Table of gap between filled and empty levels and maximum atomic spin moment for point defects in crystals that contain scandium

Below are calculated values of the gap between filled and empty levels and maximum atomic spin moment for 15 point defects in crystals that contain scandium. The method is PBE, and the program is SIESTA. The geometry of each crystal was relaxed beforehand, using r2SCAN.

```
crystal       crystal structure                                      defect  gap between filled and empty levels (eV)  max. spin moment of an atom (μB)
LuScSi2O7                    C2                  Cl-doped, cell of 33 atoms                                      0.00                             0.594
ScAlO3                     Pnma                                      25% Hf                                      0.00                             0.290
YScSi2O7                     C2           Li interstitial, cell of 34 atoms                                      0.00                             0.445
ScAlGa2In2N6                 Cm                   C-doped, cell of 36 atoms                                      0.00                             0.438
Sc2Ti2O7                   C2/m                                      25% Mg                                      0.00                             0.158
Y3ScO6                       R3                  Ca-doped, cell of 30 atoms                                      0.00                             0.193
KMgScN2                   P-4m2                Mg vacancy, cell of 39 atoms                                      0.00                             0.304
ScInCdO4                    R3m                Cd vacancy, cell of 48 atoms                                      0.02                             0.464
Sc2AlGaO6                    Cm                                    12.5% Mg                                      0.04                             0.659
ScAlN2                       Cm                  Mg-doped, cell of 24 atoms                                      0.04                             0.362
Sc3AlGa2N6                   Cm  Ga vacancy (site 2 of 2), cell of 35 atoms                                      0.05                             0.707
ScInSi2O7                    C2                  Sn-doped, cell of 44 atoms                                      0.14                             0.367
Y2Sc4O9                      R3  Sc vacancy (5-fold site), cell of 59 atoms                                      0.42                             0.468
LaScSi2O7                    C2                Si vacancy, cell of 32 atoms                                      0.82                             0.936
ScAlIn2O6                 P-6m2                   N-doped, cell of 30 atoms                                      1.46                             0.701
```

The maximum atomic spin moment is largest for the Si vacancy in LaScSi2O7, with 0.936 μB. It is smallest for Sc2Ti2O7 with 25% Mg, with 0.158 μB. As a tendency, the maximum atomic spin moment is larger in crystals whose gap between filled and empty levels is larger. This does not hold for every pair. Compare Mg-doped ScAlN2 with Cl-doped LuScSi2O7. The gap between filled and empty levels is larger for Mg-doped ScAlN2 (0.04 eV) than for Cl-doped LuScSi2O7 (0.00 eV). Still, the maximum atomic spin moment of Mg-doped ScAlN2 is smaller, at 0.362 μB against 0.594 μB.